I ran 10 single layers through GPAW 26.7.0 at the PBEsol level. The table gives their ionisation energy and electron affinity.

```
crystal       ionisation energy (eV)  electron affinity (eV)
GeSn3TeSe4S3                    5.81                   5.503
Si3As2P                         5.39                   4.003
InSb2Se4Br                      5.62                   4.445
NiBr2                           5.74                   5.122
SbAsTeSe2                       5.25                   4.769
Cs2O                            1.93                   1.053
Hf2SnSe6                        5.73                   5.355
SbP                             4.00                   3.756
Sc2Sb2Te3S3                     5.09                   4.277
AsTeCl                          5.73                   4.193
```

Electron affinity and ionisation energy tend to go together. Where the electron affinity is larger, the ionisation energy is usually higher too. It doesn't hold for every pair. SbAsTeSe2 has an electron affinity of 4.769 eV and AsTeCl one of 4.193 eV. Still, the ionisation energy of SbAsTeSe2 (5.25 eV) is lower than that of AsTeCl (5.73 eV). The mean electron affinity is 5.018 eV for the 4 crystals that contain selenium. For all others it is 3.734 eV.